Aluminium-doped crystals: change in volume per atom, maximum gap near the Fermi level and substitution energy

For 8 aluminium-doped crystals we list here the change in volume per atom, maximum gap near the Fermi level and substitution energy, which were obtained from calculations with r2SCAN, carried out in VASP 6.6.1.

```
crystal,crystal structure,defect,change in volume (%),max. gap near the Fermi level (eV),substitution energy (eV)
C,diamond,"Al-doped, cell of 54 atoms",3.41,3.440,7.7
CdSiAs2,I-42d,"Al-doped, cell of 32 atoms",-0.80,0.987,0.5
CdP2,Pna2_1,"Al-doped, cell of 24 atoms",-1.77,1.393,0.5
MgGa2SnAs4,I-42m,"Al-doped, cell of 32 atoms",-0.03,0.868,-0.4
Li2GePbS4,I-42m,"Al-doped, cell of 32 atoms",0.11,2.558,-0.7
MgZnO2,P3m1,"Al-doped, cell of 36 atoms",0.11,2.391,-2.4
Mg2Zn3O5,Imm2,"Al-doped, cell of 30 atoms",0.12,1.933,-2.4
Ga4GeO8,C2/m,"Al-doped, cell of 26 atoms",-1.50,3.146,-3.1
```

As far as this set of crystals is concerned, the substitution energy gives no clear indication of the maximum gap near the Fermi level. Of the crystals listed, Al-doped C has the highest substitution energy, 7.7 eV, and Al-doped Ga4GeO8 the lowest, at -3.1 eV. The energies of the defects, all of them neutral, are stated for atoms exchanged with the pure elements.